Using CP2K with PBEsol, we computed the minimum direct gaps of 11 crystals of space group Pmm2. The table summarizes the results. The structures had been relaxed beforehand with r2SCAN. Mean atomic mass is set by the formula alone and is not a calculated quantity.

```
crystal,minimum direct gap (eV),mean atomic mass (u)
BaHf2PbO6,3.7,79.8
ZrSn2Pb3O9,1.8,72.9
BaSn2PbO6,1.5,67.8
ScNbPb2O6,2.3,64.8
BaZr2SnO6,2.8,53.4
BaSrZr2O6,3.5,50.3
SrTi2PbO6,2.1,48.7
CaTi2PbO6,2.7,43.9
MgTi2PbO6,2.8,42.3
LiZr2AlO6,2.3,31.2
LiTi2AlO6,3.0,22.6
```

Within this set, mean atomic mass and minimum direct gap appear unrelated. Taken as a group, the 3 crystals that contain tin have a mean minimum direct gap of 2.0 eV, while the others have one of 2.8 eV. Of all entries, BaHf2PbO6 has the largest minimum direct gap, at 3.7 eV, and BaSn2PbO6 the smallest, at 1.5 eV. The series MgTi2PbO6 2.8 eV, CaTi2PbO6 2.7 eV, SrTi2PbO6 2.1 eV shows the minimum direct gap going down at each step down the group.